## Films that contain silicon and their mean nearest-neighbour distance and surface energy

We calculated the mean nearest-neighbour distance and surface energy of 16 films that contain silicon at the PET-MAD-S 1.6 level with UPET. The values are listed in the table below.

```
crystal,crystal structure,film,mean nearest-neighbour distance (Å),surface energy (J/m²)
RuSi(001),P2_13,21.3 Å,2.389,2.3
MoSi2(110),I4/mmm,6.8 Å,2.530,2.2
ZnSiN2(11-20),R3m,6.2 Å,1.741,1.3
Ti2ZnSi(110),Pmmm,4.5 Å,2.637,1.8
Si2GeC(11-20),P3m1,3.4 Å,1.923,0.4
Si3Ge3Sn2C2(11-20),R3m,3.7 Å,2.110,0.6
WSi2(110),I4/mmm,15.9 Å,2.548,2.2
HfSi2(001),Cmcm,7.3 Å,2.508,1.8
HfTiSi2(100),Pmn2_1,7.4 Å,2.494,2.0
WMo2Si6(001),C222,19.7 Å,2.527,1.8
Ga2SiTe(11-20),P3m1,8.3 Å,2.466,0.6
Ag2HgSiTe4(100),I-42m,15.7 Å,2.617,0.4
WSiGe(001),C2/m,6.1 Å,2.589,1.4
NbSiC2(10-10),P6_3mc,11.0 Å,1.914,1.7
Mg6SiSn2(001),Immm,21.0 Å,2.801,0.8
Hf2SiSn(010),P2_1/m,3.9 Å,2.700,1.5
```

The data do not reveal any clear connection between the surface energy and the mean nearest-neighbour distance. Mg6SiSn2(001) shows the largest mean nearest-neighbour distance of all entries, 2.801 Å. At the other end of the range lies ZnSiN2(11-20), with 1.741 Å.